### Crystals that contain vanadium: mean nearest-neighbour distance, density and formation energy

The table lists the mean nearest-neighbour distance, density and formation energy of 16 crystals that contain vanadium, which we calculate with SevenNet-l3i5 in SevenNet.

```
crystal           mean nearest-neighbour distance (Å)  density (g/cm³)  formation energy (eV/atom)
TaVN2 (Imm2)                                     2.14           10.858                       -1.08
LuVMo2 (P2/m)                                    2.68            9.997                        0.27
HfNb2V2N5 (I4mm)                                 2.10            8.465                       -1.10
HfV3N4 (Pm-3m)                                   2.13            8.315                       -1.15
VNi2 (Immm)                                      2.52            8.162                       -0.26
V3Mn3Sn2 (Amm2)                                  2.48            7.912                       -0.05
BaVBi2 (I4/mmm)                                  3.14            7.576                       -0.35
VAlFe2 (Heusler)                                 2.47            6.773                       -0.47
NbVWSi6 (P2)                                     2.52            6.644                       -0.42
VCo2Ni2Si3 (Pm)                                  2.31            6.608                       -0.44
V6AlSb (Pm-3)                                    2.44            6.493                       -0.17
VN (WC type)                                     2.06            6.249                       -1.20
Ti3VN4 (Pm-3m)                                   2.11            5.498                       -1.55
ScVSiGe (Pmc2_1)                                 2.54            4.978                       -0.45
VCrS4 (Cmmm)                                     2.30            3.770                       -0.58
Li2VSe2 (P-4m2)                                  2.55            3.514                       -0.84
```

The density ranges from 3.514 g/cm³ for Li2VSe2 to 10.858 g/cm³ for TaVN2. We find no clear link between the density and the formation energy in this set. The density barely separates HfV3N4 (8.315 g/cm³) from VNi2 (8.162 g/cm³), yet their formation energy differs clearly, at -1.15 eV/atom and -0.26 eV/atom.